Values of ionisation energy, electron affinity and band gap for 12 films with (110) faces follow. They were calculated with HSE06 in VASP. All calculations used structures relaxed earlier with LDA.

```
crystal,crystal structure,film,ionisation energy (eV),electron affinity (eV),band gap (eV)
TiO2(110),I4_1/amd,6.6 Å,7.444,3.714,3.730
Ga2S3(110),Imm2,13.7 Å,7.107,3.610,3.497
BeSe(110),zinc blende,7.2 Å,6.589,3.141,3.448
CdO(110),zinc blende,10.6 Å,6.570,5.087,1.483
CuAsN2(110),I-42d,9.6 Å,5.818,5.298,0.520
ZnTe(110),zinc blende,10.6 Å,5.592,3.088,2.504
ZnGeAs2(110),–,"8 Å, As at the surface",5.284,4.344,0.940
AlSb(110),zinc blende,15.2 Å,5.269,4.132,1.137
InCuTe2(110),I-42d,4.3 Å,5.254,3.500,1.753
GaAs(110),Pa-3,9.7 Å,4.995,4.061,0.934
Zn2Ge2BiAs3(110),–,"8 Å, Bi at the surface",4.654,4.033,0.622
LuYN2(110),P4/mmm,9.5 Å,3.715,2.578,1.137
```

Ionisation energy and band gap tend to rise together. CuAsN2(110) is an exception: its ionisation energy is higher than that of LuYN2(110) (5.818 eV against 3.715 eV), yet its band gap is smaller (0.520 eV against 1.137 eV). Averaged over the 4 crystals that contain arsenic, the band gap is 0.754 eV. Over the others it is 2.336 eV.